# Crystals of two elements: elastic constant C12, transverse speed of sound, Poisson's ratio and longitudinal speed of sound

This table gives calculated values of the elastic constant C12, transverse speed of sound, Poisson's ratio and longitudinal speed of sound for 14 crystals of two elements. The calculations were carried out with PBE+rVV10L in VASP.

| crystal | C12 (GPa) | transverse speed of sound (km/s) | Poisson's ratio | longitudinal speed of sound (km/s) |
|---|---|---|---|---|
| CdS (wurtzite) | 49.21 | 1.9 | 0.372 | 4.1 |
| CdSe (wurtzite) | 41.35 | 1.6 | 0.371 | 3.5 |
| CdTe (wurtzite) | 31.86 | 1.5 | 0.356 | 3.1 |
| InAs (rock salt) | 28.25 | 2.0 | 0.323 | 3.9 |
| SnSb (rock salt) | 17.19 | 2.0 | 0.295 | 3.6 |
| InAs (zinc blende) | 40.45 | 2.1 | 0.292 | 3.9 |
| InSb (zinc blende) | 30.86 | 1.9 | 0.290 | 3.4 |
| InN (rock salt) | 116.53 | 3.4 | 0.255 | 6.0 |
| GaN (zinc blende) | 135.68 | 4.2 | 0.255 | 7.2 |
| GaSb (zinc blende) | 34.19 | 2.3 | 0.253 | 4.0 |
| GaP (zinc blende) | 55.61 | 3.6 | 0.235 | 6.0 |
| TiN (rock salt) | 128.68 | 5.9 | 0.229 | 10.0 |
| ScN (rock salt) | 103.86 | 6.1 | 0.190 | 9.9 |
| AlN (rock salt) | 165.91 | 7.4 | 0.166 | 11.6 |

Among the crystals in the table, AlN has the highest elastic constant C12, at 165.91 GPa, and SnSb the lowest, at 17.19 GPa. In general, the longitudinal speed of sound is higher where the elastic constant C12 is higher, with some exceptions. Not every pair follows this rule. With 31.86 GPa against 17.19 GPa, CdTe has a higher elastic constant C12 than SnSb, but its longitudinal speed of sound is lower: 3.1 km/s compared with 3.6 km/s. If the table is divided into the 5 crystals that contain nitrogen and the others, the mean elastic constant C12 of the two groups is 130.13 GPa and 36.55 GPa respectively.